This table gives the bulk modulus and Debye temperature of 13 crystals of space group Pmm2, as obtained from EAM calculations carried out in LAMMPS 22 Jul 2025. Unlike the other columns, the mean atomic mass does not come from the calculations but simply from the formula.

| crystal | mean atomic mass (u) | bulk modulus (GPa) | elastic Debye temperature (K) |
|---|---|---|---|
| Fe3Co2Ni7 | 58 | 159.51 | 411.21 |
| FeCoNi2 | 58 | 160.22 | 405.16 |
| FeCo2Ni | 58 | 163.90 | 381.96 |
| CoCu3 | 62 | 135.49 | 359.93 |
| Fe3CoNi5Pd3 | 70 | 151.33 | 340.22 |
| FeCo2Pd | 70 | 166.40 | 325.34 |
| Fe2CoNi4Pt | 75 | 172.68 | 349.35 |
| Co4NiCu5Pt2 | 84 | 161.87 | 318.86 |
| Fe3NiPdPt | 88 | 159.26 | 287.30 |
| Fe2CoPt | 91 | 172.00 | 267.42 |
| Fe3CoNi5Pt3 | 92 | 188.24 | 303.79 |
| FeCo2Pt | 92 | 203.18 | 273.60 |
| Fe2PdPt | 103 | 175.43 | 250.23 |

The Debye temperature ranges from 250.23 K for Fe2PdPt to 411.21 K for Fe3Co2Ni7. Looking down the table, one sees that the Debye temperature mostly runs opposite to the mean atomic mass: crystals with a higher mean atomic mass usually have a lower Debye temperature. A comparison of Fe2CoNi4Pt with FeCo2Pd runs against this tendency: Fe2CoNi4Pt has a higher mean atomic mass (75 u against 70 u), and yet its Debye temperature, 349.35 K, is higher than the 325.34 K of FeCo2Pd. The series FeCo2Ni 381.96 K, FeCo2Pd 325.34 K, FeCo2Pt 273.60 K differs in a single element, taken from successive rows of one group, and the Debye temperature drops steadily along it. The mean Debye temperature is 292.94 K for the 7 crystals that contain platinum and 370.64 K for all other entries.

Not all of these crystals are necessarily possible to make. Calculations like these cannot settle that, and some are known only on paper.